This table collects calculated effective hole mass and band gap for 12 crystals of three elements. The method throughout is GLLB-SC, and the program is GPAW 26.7.0. All structures were first relaxed with PBEsol. Only then were the listed properties calculated, with a different method.

```
crystal	structure	hole mass (mₑ)	band gap (eV)
Si2Ge3Sn	I-4m2	0.1	0.50
NbInC2	P6_3mc	0.7	0.95
GaAgSe2	I-42d	0.2	1.04
CdHgS2	Pmn2_1	0.3	1.12
PdPtI4	Pc	0.7	1.20
Ga5InN6	Cm	0.6	2.36
Ge3SnSe8	P-4	0.5	2.48
MgZnSe2	P3m1	0.4	2.94
Mg2PCl	P-6m2	0.8	3.45
HfSiO4	Cmmm	2.0	4.54
Mg6SeS5	P31m	0.8	6.03
AlGaO3	R3c	1.8	6.45
```

Among these crystals the effective hole mass is largest for HfSiO4 and smallest for Si2Ge3Sn, with values of 2.0 mₑ and 0.1 mₑ. The band gap and the effective hole mass tend to go together here. Where the band gap is larger, the effective hole mass is mostly larger as well. One exception is MgZnSe2. Its band gap is larger than that of NbInC2 (2.94 eV against 0.95 eV), yet its effective hole mass is smaller (0.4 mₑ against 0.7 mₑ).